Calculated minimum direct gaps of crystals that contain calcium

For 9 crystals that contain calcium, we calculated the minimum direct gaps with HSE06, using VASP, and the results are collected in the table below. Before these calculations, the structures had been relaxed with r2SCAN. No calculation is needed for the mean atomic mass, which follows from the formula of each crystal.

```
crystal	minimum direct gap (eV)	mean atomic mass (u)
Ca2Cu2AsP (P-6m2)	1.33	52.19
CaCu2GeSe4 (I-42m)	1.84	69.46
SrCaTi2O6 (I-42m)	3.62	31.94
CaMgC2O6 (R-3)	7.68	18.44
Ca2CdO3 (P-3m1)	4.20	40.09
CaTi2O5 (Cmcm)	4.67	26.98
CaSiAsP (I2_12_12_1)	2.18	43.51
CaTiO3 (Pnma)	3.89	27.19
Ca3Ta2O8 (R-3m)	5.72	46.93
```

Among these crystals, CaMgC2O6 has the largest minimum direct gap at 7.68 eV, while Ca2Cu2AsP has the smallest at 1.33 eV. As a rule, though not without exceptions, a larger minimum direct gap goes along with a lower mean atomic mass in this set. An exception is Ca3Ta2O8: its minimum direct gap is larger than that of SrCaTi2O6 (5.72 eV against 3.62 eV), yet its mean atomic mass is higher (46.93 u against 31.94 u). Calculations of this kind do not show whether all of these crystals can be made, and some of them exist only on paper.